# Calculated mean nearest-neighbour distance and net spin moment per atom for crystals of space group P-3m1 that contain cobalt

Calculated mean nearest-neighbour distance and net spin moment per atom are given for 10 crystals of space group P-3m1 that contain cobalt. The calculations were done with PBE in SIESTA.

\begin{tabular}{lrr}
\hline
crystal & mean nearest-neighbour distance (Å) & net moment per atom (μB) \\
\hline
MnFe3Co2 & 2.47 & 2.3 \\
Fe3Co2Pt & 2.48 & 2.1 \\
Fe3Co2Ni & 2.46 & 2.1 \\
Fe3Co2Pd & 2.46 & 2.1 \\
FeCo5 & 2.49 & 1.8 \\
MnTl2CoCl6 & 2.66 & 0.8 \\
MnTl2CoBr6 & 2.81 & 0.8 \\
MnTl2CoI6 & 3.00 & 0.8 \\
In3Co2Ni & 2.72 & 0.3 \\
Al3Co2Ni & 2.48 & 0.2 \\
\hline
\end{tabular}

On the whole, the net spin moment per atom is smaller in crystals whose mean nearest-neighbour distance is larger. The trend is not without exceptions. Against this tendency, the net spin moment per atom of MnTl2CoBr6 (0.8 μB) is larger than that of Al3Co2Ni (0.2 μB), although MnTl2CoBr6 has a larger mean nearest-neighbour distance (2.81 Å against 2.48 Å). MnTl2CoI6 and In3Co2Ni form a further exception. Mean nearest-neighbour distance: 3.00 Å for MnTl2CoI6, 2.72 Å for In3Co2Ni. So the larger mean nearest-neighbour distance belongs to MnTl2CoI6. Net spin moment per atom: 0.8 μB for MnTl2CoI6, 0.3 μB for In3Co2Ni. Against the tendency, the net spin moment per atom of MnTl2CoI6 is larger. A mean net spin moment per atom of 2.1 μB is obtained for the 5 crystals that contain iron. The remaining crystals give 0.6 μB. Of all entries, the net spin moment per atom of MnFe3Co2 is largest (2.3 μB). That of Al3Co2Ni is smallest (0.2 μB). The calculations leave open whether all of these crystals can be made. Some are known only on paper.